The table below lists the elastic constant C13, bulk modulus and band gap of 15 crystals of space group R32, all calculated with PBE in VASP. With PBE, calculated band gaps tend to come out smaller than those found in measurements.

```
crystal,C13 (GPa),bulk modulus (GPa),band gap (eV)
V3S2,132,149,0.00
GaInS3,46,76,0.17
AlInS3,49,83,1.29
CaZrS3,49,66,1.50
CaHfS3,50,69,1.74
SnO2,24,23,2.03
HfCdO3,89,139,2.28
MgGeO3,89,171,2.73
ScInO3,108,163,2.75
GeO2,38,41,3.14
AlGaO3,112,214,3.73
Ca2SiCO6,44,69,3.75
BaSc2B2O7,52,69,4.24
ScAlO3,117,199,4.37
SiO2,62,65,5.56
```

There is a general tendency in the table for the elastic constant C13 to be higher when the bulk modulus is higher. GaInS3 and SiO2 show that the rule can fail. The bulk modulus is higher for GaInS3 (76 GPa) than for SiO2 (65 GPa), whereas the elastic constant C13 is lower for GaInS3 (46 GPa) than for SiO2 (62 GPa). The series SiO2 65 GPa, GeO2 41 GPa, SnO2 23 GPa replaces a single element by the next one down its group, and each step lowers the bulk modulus.